**Table of formation energy, mean nearest-neighbour distance and density of states near the Fermi level for crystals of three elements**

The table lists the formation energy, mean nearest-neighbour distance and density of states near the Fermi level of 8 crystals of three elements. All values were calculated with PBEsol in VASP 6.6.1.

| crystal | structure | formation energy (eV/atom) | mean nearest-neighbour distance (Å) | DOS within 0.2 eV of the Fermi level (states/eV per atom) |
|---|---|---|---|---|
| ZrV4N5 | R-3m | -1.291 | 2.0633 | 0.701 |
| NiPt3Si4 | R3 | -0.461 | 2.3889 | 0.336 |
| MnCr2B2 | P4/mbm | -0.492 | 2.0255 | 0.863 |
| HfTaSi4 | F222 | -0.591 | 2.5781 | 0.218 |
| LiCu2H6 | P321 | 0.127 | 1.6996 | 0.119 |
| CrInF4 | P-43m | -1.936 | 1.9389 | 0.975 |
| Ti3Mo2N5 | I4/mmm | -1.303 | 2.1073 | 0.512 |
| Ti3TaSi4 | Pm | -0.777 | 2.4713 | 0.476 |

In most cases, a higher formation energy goes with a lower density of states near the Fermi level. MnCr2B2 does not fit the pattern when set beside Ti3Mo2N5. Its formation energy is higher (-0.492 eV/atom against -1.303 eV/atom). Its density of states near the Fermi level is higher (0.863 states/eV per atom against 0.512 states/eV per atom). The density of states near the Fermi level of CrInF4 is 0.975 states/eV per atom, the highest in the table. The density of states near the Fermi level of LiCu2H6 is 0.119 states/eV per atom, the lowest.